We calculated the band gap, mean nearest-neighbour distance, effective hole mass and effective electron mass of 8 crystals that contain barium with PBE, using VASP 6.6.1. The table shows the results.

| crystal | structure | band gap (eV) | mean nearest-neighbour distance (Å) | hole mass (mₑ) | electron mass (mₑ) |
|---|---|---|---|---|---|
| Ba2Ta2O7 | Fd-3m | 1.1 | 2.13 | 1.12 | 0.802 |
| BaMnSbF | P4/nmm | 0.6 | 2.70 | 0.47 | 3.047 |
| Ba2TaPS6 | R-3 | 0.6 | 2.60 | 0.18 | 0.145 |
| BaO2 | I4/mmm | 2.3 | 1.90 | 2.90 | 0.588 |
| Ba3ZrTiSnO9 | Amm2 | 2.6 | 2.21 | 1.36 | 1.942 |
| Ba2ZnCdSe2O2 | Pm | 0.5 | 2.37 | 0.53 | 0.285 |
| Ba2MgB6O12 | R-3 | 5.2 | 1.53 | 3.11 | 0.526 |
| Ba2YCu5S6 | C2/m | 0.9 | 2.45 | 0.75 | 0.572 |

The mean nearest-neighbour distance and the effective hole mass tend to move in opposite directions: a larger mean nearest-neighbour distance usually goes with a smaller effective hole mass. BaMnSbF goes against this tendency: its mean nearest-neighbour distance is larger than that of Ba2TaPS6 (2.70 Å against 2.60 Å), yet its effective hole mass is larger (0.47 mₑ against 0.18 mₑ). BaMnSbF has the largest mean nearest-neighbour distance in the table, 2.70 Å, and Ba2MgB6O12 has the smallest, 1.53 Å.

PBE usually gives band gaps that are smaller than the measured values.